## Maximum zone-centre phonon frequency without LO shift and minimum optical phonon frequency of crystals of two elements

I ran GFN1-xTB calculations in tblite 0.8.0 for 8 crystals of two elements, and the table gives the resulting maximum zone-centre phonon frequency without LO shift and minimum optical phonon frequency.

\begin{tabular}{lrr}
\hline
crystal & max. phonon at Γ, no LO shift (cm⁻¹) & min. optical phonon at Γ (cm⁻¹) \\
\hline
WS3 (ReO3 type) & 425 & 98 \\
SiGe (I-4m2) & 433 & 73 \\
Ge3Sn (C2/m) & 244 & 46 \\
Ge2C (P-3m1) & 553 & 39 \\
Si3Sn (P2\_1/m) & 479 & -49 \\
V2N (rutile) & 486 & -139 \\
BP (Fmm2) & 917 & -244 \\
BP (P-6m2) & 922 & -263 \\
\hline
\end{tabular}

There was a general tendency for a higher maximum zone-centre phonon frequency without LO shift to go with a lower minimum optical phonon frequency. One exception was WS3: its maximum zone-centre phonon frequency without LO shift was higher than that of Ge3Sn (425 cm⁻¹ against 244 cm⁻¹), yet its minimum optical phonon frequency was higher (98 cm⁻¹ against 46 cm⁻¹). WS3 had the highest minimum optical phonon frequency in the table (98 cm⁻¹), and BP (P-6m2) had the lowest minimum optical phonon frequency (−263 cm⁻¹). Negative entries in the phonon frequency table were imaginary frequencies. Where they appeared, the structure was not stable in the form that was computed.